Calculated formation energy and density of states near the Fermi level for crystals of space group P-6m2 that contain lead

Below are formation energy and density of states near the Fermi level for 14 crystals of space group P-6m2 that contain lead. They come from calculations with PBEsol, carried out in Quantum ESPRESSO 7.5. The mean atomic mass is fixed by the formula and is not an output of the calculations.

| crystal | formation energy (eV/atom) | mean atomic mass (u) | DOS within 0.2 eV of the Fermi level (states/eV per atom) |
|---|---|---|---|
| Y2Cd3Pb3 | -0.09 | 142.08 | 0.467 |
| TaPbSe2 | -0.68 | 136.52 | 0.415 |
| V6GePb | 0.04 | 73.19 | 1.253 |
| CaNi4Si2Pb | -0.37 | 67.28 | 0.662 |
| Zr4AlPb | -0.31 | 99.85 | 0.830 |
| Ti4HgPbC2 | -0.68 | 77.91 | 0.407 |
| MgNi4Si2Pb | -0.35 | 65.31 | 0.299 |
| BaNi4Si2Pb | -0.30 | 79.43 | 0.704 |
| Ti4AlPbC2 | -0.71 | 56.21 | 0.346 |
| SiPb3 | 0.31 | 162.42 | 0.589 |
| Zr2PbO3 | -2.21 | 72.94 | 0.552 |
| Ti2SiPb | -0.21 | 82.75 | 0.613 |
| Ge3Pb | 0.19 | 106.27 | 0.174 |
| ZnPbS2 | -0.29 | 84.17 | 0.126 |

Formation energy and density of states near the Fermi level do not appear to be connected in any clear way here. The density of states near the Fermi level is highest for V6GePb, with 1.253 states/eV per atom, and lowest for ZnPbS2, with 0.126 states/eV per atom. These results say nothing about whether every one of these crystals can actually be made, and some are known only from calculations.